For 7 crystals that contain zinc, the band gaps were calculated with r2SCAN+D3(BJ) in VASP 6.6.1, and the results are collected in the following table. Prior to these calculations, the structures had been relaxed with HSE06. The mean atomic mass given in the table is not a result of the calculations but follows directly from the formula.

```
crystal               mean atomic mass (u)  band gap (eV)
Zn3Hg2Se4S (R3m)                      94.5          0.395
Zn2GaAgSe4 (I-42m)                    78.0          1.212
Zn3Cd2Se4S (R3m)                      76.9          1.305
Zn4AlGaAg2Se8 (Amm2)                  75.4          1.386
Zn2AlAgSe4 (I-42m)                    72.7          1.617
Mg2Zn3Se4S (R3m)                      59.3          2.221
Zn3Be2Se4S (R3m)                      56.2          2.590
```

Among the crystals listed, Zn3Be2Se4S has the largest band gap, at 2.590 eV, whereas the smallest band gap, 0.395 eV, belongs to Zn3Hg2Se4S. The ranking of these crystals by the band gap is the ranking by the mean atomic mass reversed.